Table of density and volume per atom for crystals of four elements

For 7 crystals of four elements, density and volume per atom were computed using PET-MAD-S 1.6 in UPET, and the results are collected below. The mean atomic mass is not a calculated result. It follows directly from the formula.

```
crystal     structure  density (g/cm³)  mean atomic mass (u)  volume per atom (Å³)
Ag2HgSnTe4       Fmm2            6.364                   131                34.096
TaNbSbAs           Cm           10.105                   118                19.330
MgPbTeSe         P3m1            4.963                   110                36.640
MgWPb2O6        Fm-3m            9.432                    72                12.649
Ba2ZrSnO6       Fm-3m            6.660                    58                14.475
Ca4Si6BC           R3            2.707                    29                17.977
ScAl2GaN4          Cm            4.010                    28                11.629
```

Between ScAl2GaN4 (11.629 Å³) and MgPbTeSe (36.640 Å³) lies the whole spread of volume per atom in this table. In general, volume per atom and mean atomic mass go up together here, with a few departures. Compare Ca4Si6BC with MgWPb2O6. The volume per atom of Ca4Si6BC is 17.977 Å³, that of MgWPb2O6 12.649 Å³, and yet the mean atomic mass of Ca4Si6BC (29 u) is lower than that of MgWPb2O6 (72 u).